This table holds the density and mean nearest-neighbour distance for 10 crystals that contain barium. None of it is measured: the numbers were computed with PBEsol, using VASP. Not every crystal listed here need exist outside the calculation. Calculations of this kind do not show whether they can all be made, and some exist only on paper.

```
crystal            structure  density (g/cm³)  mean nearest-neighbour distance (Å)
BaCaTi2O6                 Pm              5.0                                 2.02
Ba3SrTi2O8              Amm2              5.9                                 2.17
Ba3ZrTi2O9              Amm2              6.1                                 2.10
BaMnBiP               I4/mmm              6.9                                 2.83
BaSrCu4O4              I-4m2              5.9                                 1.97
BaH2                P6_3/mmc              4.7                                 2.67
BaSrZr2O6              I-42m              5.9                                 2.21
BaMoO3      cubic perovskite              7.2                                 2.18
BaFe2S3                 Cmcm              5.0                                 2.31
BaNdV2O5              P4/mmm              7.0                                 2.09
```

In this table, the density and the mean nearest-neighbour distance show no clear relation to each other. The density ranges from 4.7 g/cm³ for BaH2 up to 7.2 g/cm³ for BaMoO3.